## Survey of crystals that contain germanium with respect to Fermi velocity, mean nearest-neighbour distance and minimum optical phonon frequency

This section reports calculated Fermi velocity, mean nearest-neighbour distance and minimum optical phonon frequency for 12 crystals that contain germanium. All values were obtained with PBEsol as implemented in VASP 6.6.1.

| crystal | mean Fermi velocity (×10⁵ m/s) | mean nearest-neighbour distance (Å) | min. optical phonon at Γ (cm⁻¹) |
|---|---|---|---|
| LuIn2Ge (P4/mmm) | 7.586 | 3.0080 | 51 |
| InAg2Ge (Heusler) | 9.388 | 2.9090 | 70 |
| La2SiGe (Amm2) | 3.087 | 2.8435 | 106 |
| TiTaGe2 (Amm2) | 5.795 | 2.6994 | 94 |
| Ru3Ge (Cu3Au type) | 2.501 | 2.6804 | -88 |
| HfTaGe2 (P4/mmm) | 4.989 | 2.6337 | 50 |
| Pd2SiGe (P4/mmm) | 6.631 | 2.6131 | 55 |
| ZnCu2Ge (Heusler) | 8.648 | 2.5835 | 106 |
| WGe (WC type) | 4.916 | 2.5626 | 220 |
| ZnNi2Ge (Heusler) | 6.420 | 2.4802 | 149 |
| NiSiGe (half-Heusler) | 7.556 | 2.3983 | 227 |
| CoSiGe (half-Heusler) | 6.583 | 2.3594 | 240 |

Of the crystals in the table, CoSiGe has the highest minimum optical phonon frequency at 240 cm⁻¹, and Ru3Ge the lowest at -88 cm⁻¹. Crystals with a higher minimum optical phonon frequency tend to have a smaller mean nearest-neighbour distance, although the relation is not strict. The tendency does not hold for La2SiGe and Pd2SiGe: with 106 cm⁻¹ the minimum optical phonon frequency of La2SiGe is higher than the 55 cm⁻¹ of Pd2SiGe, while the mean nearest-neighbour distance of La2SiGe, 2.8435 Å, is larger than that of Pd2SiGe, 2.6131 Å. The tendency likewise fails for InAg2Ge relative to Ru3Ge. With values of 70 cm⁻¹ and -88 cm⁻¹, the minimum optical phonon frequency of InAg2Ge is higher, whereas its mean nearest-neighbour distance (2.9090 Å) is larger than that of Ru3Ge (2.6804 Å). By convention, imaginary phonon frequencies appear in the table below as negative values, and a structure with such a mode is not stable in this form.